### Crystals that contain nitrogen: calculated formation energy and mean nearest-neighbour distance

We calculated the formation energy and mean nearest-neighbour distance of 12 crystals that contain nitrogen with MACE-MPA-0 in MACE, and the table collects the results.

| crystal | formation energy (eV/atom) | mean nearest-neighbour distance (Å) |
|---|---|---|
| Zr2N2O (Cc) | -2.08 | 2.08 |
| Sc2AlN3 (C2/m) | -1.63 | 2.12 |
| Ti2NbN3 (Cmmm) | -1.50 | 2.12 |
| Sc3Al2GaN6 (C2/m) | -1.26 | 2.14 |
| Y2Al3N5 (R-3m) | -1.21 | 2.18 |
| Hf2SeN (Pmm2) | -1.08 | 2.44 |
| Al2InN3 (Cm) | -0.93 | 1.94 |
| AlGa2N3 (Cc) | -0.84 | 1.92 |
| Al2GaB3N6 (P31m) | -0.79 | 1.65 |
| Nb2CN (P4/nmm) | -0.74 | 2.16 |
| GaIn5N6 (P3m1) | -0.03 | 2.13 |
| Ga2InN3 (P-3m1) | 0.10 | 2.18 |

The mean nearest-neighbour distance does not follow the formation energy in any clear way here. Of all entries, Hf2SeN has the largest mean nearest-neighbour distance (2.44 Å) and Al2GaB3N6 has the smallest (1.65 Å).